**Calculated electronic permittivity and minimum optical phonon frequency for crystals of two elements**

Listed here are 11 crystals of two elements with their electronic permittivity and minimum optical phonon frequency. These are calculated values, obtained with r2SCAN+D4 in the unnamed code, not measurements.

```
crystal  structure  electronic relative permittivity  min. optical phonon at Γ (cm⁻¹)
In2Te5        I4/m                              12.0                             45.7
ZnS       wurtzite                               5.4                             71.0
SiS2        C222_1                               4.9                            −45.5
Si3N4        Fd-3m                               4.9                            321.2
Si3N4         P31c                               4.0                            202.4
ZnO2          Pa-3                               3.8                            132.1
SiO2          Pa-3                               3.7                            347.0
AcCl3       P6_3/m                               3.3                             66.0
CaCl2         Pnnm                               2.7                             54.3
SiO2        C222_1                               2.2                             54.7
CaF2          Pnnm                               2.0                             37.0
```

In this table the minimum optical phonon frequency and the electronic permittivity show no clear relation to each other. A mean minimum optical phonon frequency of 176.0 cm⁻¹ is found for the 5 crystals that contain silicon, against 67.7 cm⁻¹ for all other crystals in the table. Among these crystals the minimum optical phonon frequency is highest for SiO2 (Pa-3) and lowest for SiS2, with values of 347.0 cm⁻¹ and −45.5 cm⁻¹.

The frequencies in this table follow the common convention that imaginary values are printed with a minus sign. Whenever one appears, the structure it belongs to is not stable in this form.